Ionisation energy, effective electron mass, effective hole mass and band gap across sheets that contain sulfur

For 8 sheets that contain sulfur, I give the ionisation energy, effective electron mass, effective hole mass and band gap below. These are calculated values, obtained with LDA as implemented in SIESTA 5.4.2.

```
crystal,form,ionisation energy (eV),electron mass (mₑ),hole mass (mₑ),band gap (eV)
SnS2,single layer,6.80,0.4,0.427,1.39
ZrHf2S6,2 layers,6.40,0.4,0.234,0.83
HfS2,single layer,6.37,0.4,0.225,0.96
ZrS2,2 layers,6.33,0.4,0.240,0.81
SiS2,3 layers,6.33,0.3,0.338,1.24
Cu2WS4,3 layers,5.78,0.6,2.936,1.43
PtSnSe2S2,2 layers,5.76,1.3,0.563,0.77
In4Te2SeS,2 layers,5.48,0.2,1.524,0.92
```

Of all entries, SnS2 shows the highest ionisation energy, 6.80 eV. At the other end is In4Te2SeS, with 5.48 eV. On the whole, a larger effective hole mass mostly comes with a lower ionisation energy here. I note an exception in SnS2 and HfS2. The effective hole mass is 0.427 mₑ for SnS2 and 0.225 mₑ for HfS2, and the ionisation energy is 6.80 eV and 6.37 eV, so the ionisation energy of SnS2 is higher.